Results for crystals that contain tungsten: net spin moments per atom

Scope: 11 crystals that contain tungsten. Quantities: net spin moments per atom. Method: LDA, run in SIESTA 5.4.2. Structural relaxation was done separately, with r2SCAN, prior to these calculations. The column for mean atomic mass follows directly from each formula and involves no calculation of the crystal.

| crystal | structure | mean atomic mass (u) | net moment per atom (μB) |
|---|---|---|---|
| Sr2CoWO6 | I4/m | 51.4 | 0.300 |
| V3WO8 | Cmmm | 38.7 | 0.399 |
| CoW7 | C2/m | 168.2 | 0.177 |
| VWO5 | Pmn2_1 | 45.0 | 0.127 |
| In3WMo2O12 | C2/m | 50.7 | 0.107 |
| HfVW2Si4 | Pm | 88.7 | 0.059 |
| Sr2NiWO6 | I4/m | 51.4 | 0.200 |
| Ir3WO8 | Immm | 74.0 | 0.010 |
| Hf2VWO8 | Cmmm | 60.0 | 0.242 |
| Sr2WMoO6 | Fm-3m | 55.1 | 0.047 |
| TiWSi2O8 | Imm2 | 34.7 | 0.024 |

The extremes of net spin moment per atom are 0.399 μB for V3WO8 and 0.010 μB for Ir3WO8. Sorting by net spin moment per atom gives no clear ordering of the mean atomic mass.